Films that contain indium: band gap, mean nearest-neighbour distance, ionisation energy and electron affinity

Below you'll find 9 films that contain indium with their band gap, mean nearest-neighbour distance, ionisation energy and electron affinity. These are calculated values. The method was PBE, run in GPAW.

```
crystal          crystal structure    film  band gap (eV)  mean nearest-neighbour distance (Å)  ionisation energy (eV)  electron affinity (eV)
In2S3(0001)                   R-3c   8.9 Å           1.78                                2.601                   6.846                     5.1
AlInS3(11-20)                  R3c  12.7 Å           1.46                                2.377                   6.380                     4.9
GaInS3(010)                     Cm   5.8 Å           1.90                                2.295                   6.234                     4.3
ScInS3(010)                     Cm   5.7 Å           1.26                                2.440                   5.847                     4.6
LiInTe2(110)                 I-42d   9.2 Å           1.68                                2.748                   5.603                     3.9
InP(110)               zinc blende  12.6 Å           1.01                                2.555                   5.193                     4.2
InAuTe2(11-20)                 R3m   9.3 Å           0.79                                2.736                   5.043                     4.3
AlInSbAs(11-20)                R3m   6.5 Å           0.24                                2.597                   4.932                     4.7
AlInBiSb(11-20)                R3m   9.2 Å           0.66                                2.751                   4.500                     3.8
```

Crystals with a higher ionisation energy mostly have a larger band gap as well. It is a tendency, not a strict rule. Compare In2S3(0001) with GaInS3(010). In2S3(0001) has the higher ionisation energy of the two, 6.846 eV against 6.234 eV. Its band gap is still smaller, 1.78 eV against 1.90 eV. GaInS3(010) has the largest band gap in the table, at 1.90 eV. AlInSbAs(11-20) has the smallest, at 0.24 eV.